### Computed band gaps in crystals that contain phosphorus

Using GPAW with GLLB-SC, I calculated the band gaps of 12 crystals that contain phosphorus, as listed below. The structures were not relaxed in these runs, as that had already been done with PBE. The mean atomic mass was derived from the formula rather than from the runs.

| crystal | band gap (eV) | mean atomic mass (u) |
|---|---|---|
| MgSiP2 (Pna2_1) | 3.15 | 28.58 |
| Zn3P2O8 (C2/c) | 6.28 | 29.70 |
| AlGa2P3 (I-4m2) | 2.77 | 43.23 |
| NaSrP (P-62m) | 3.06 | 47.19 |
| GaP (R-3m) | 1.44 | 50.35 |
| GaP (zinc blende) | 2.54 | 50.35 |
| Ga3AsP2 (C222_1) | 1.93 | 57.67 |
| Ga2InP3 (Cmc2_1) | 1.96 | 57.86 |
| Ga2AsP (P-4m2) | 1.51 | 61.34 |
| Ga4As3P (Amm2) | 0.99 | 66.83 |
| GaIn3AsP3 (Ima2) | 0.85 | 72.75 |
| Tl3PBr6 (Fm-3m) | 1.30 | 112.35 |

- The smallest band gap belonged to GaIn3AsP3 (0.85 eV) and the largest band gap to Zn3P2O8 (6.28 eV).
- There was a general tendency for a larger band gap to go with a lower mean atomic mass.
- This did not hold for Ga2InP3 compared with GaP (R-3m). With a larger band gap of 1.96 eV against 1.44 eV, Ga2InP3 still had a higher mean atomic mass, 57.86 u against 50.35 u.